We begin with a table of 9 films that contain sulfur and their minimum direct gap, ionisation energy and electron affinity. The values come from calculations with WC, carried out in GPAW 26.7.0. These calculations start from structures that had been relaxed with r2SCAN, not with the method used for the values themselves.

| crystal | crystal structure | film | minimum direct gap (eV) | ionisation energy (eV) | electron affinity (eV) |
|---|---|---|---|---|---|
| BeS(110) | zinc blende | 20.7 Å | 4.3 | 6.424 | 2.27 |
| Zn2BeSeS2(11-20) | P3m1 | 3.7 Å | 3.5 | 6.258 | 2.78 |
| MgZnSeS(11-20) | R3m | 8.1 Å | 2.5 | 6.115 | 3.64 |
| MgBeHgS3(11-20) | P3m1 | 3.9 Å | 2.6 | 5.932 | 3.32 |
| Ag2S3(100) | Fdd2 | 12.0 Å | 1.0 | 5.424 | 4.43 |
| MgS2(11-20) | R-3m | 9.8 Å | 1.2 | 4.962 | 3.93 |
| PbS(001) | rock salt | 11.9 Å | 1.4 | 4.485 | 3.11 |
| Tl3AsSe2S(010) | Cm | 14.4 Å | 1.0 | 4.484 | 3.48 |
| YTlS2(11-20) | R-3m | 5.9 Å | 1.3 | 4.269 | 3.33 |

If we compare the minimum direct gap with the electron affinity, we see a general tendency for a larger minimum direct gap to come with a smaller electron affinity. MgZnSeS(11-20) and YTlS2(11-20) are one example that goes against this tendency. MgZnSeS(11-20) has the larger minimum direct gap (2.5 eV against 1.3 eV), but its electron affinity is larger: 3.64 eV against 3.33 eV. On average, the electron affinity is 2.79 eV for the 3 crystals that contain beryllium and 3.65 eV for the rest.